## Comparing band gap and ionisation energy among films with (11-20) faces

The table below lists the calculated band gap and ionisation energy of 6 films with (11-20) faces, obtained with HSE06 in the unnamed code.

| crystal | crystal structure | film | band gap (eV) | ionisation energy (eV) |
|---|---|---|---|---|
| CoAs2O6(11-20) | P-31m | 4.8 Å | 3.479 | 8.58 |
| SrMg2As2(11-20) | P-3m1 | 17.6 Å | 1.951 | 4.62 |
| MgTe(11-20) | NiAs type | 6.3 Å | 1.665 | 5.92 |
| BaAgP(11-20) | P6_3/mmc | 8.9 Å | 1.094 | 3.49 |
| CuScO2(11-20) | R-3m | 4.8 Å | 3.297 | 4.86 |
| InBiO3(11-20) | R3c | 8.8 Å | 3.691 | 6.84 |

The ionisation energy and the band gap tend to rise together, with a higher ionisation energy generally accompanied by a larger band gap. Not every crystal follows this pattern. Compare CoAs2O6(11-20) and InBiO3(11-20), whose ionisation energy values are 8.58 eV and 6.84 eV, respectively. Although the ionisation energy of CoAs2O6(11-20) is higher, its band gap (3.479 eV) is smaller than that of InBiO3(11-20) (3.691 eV). The ionisation energy spans from 3.49 eV for BaAgP(11-20) up to 8.58 eV for CoAs2O6(11-20).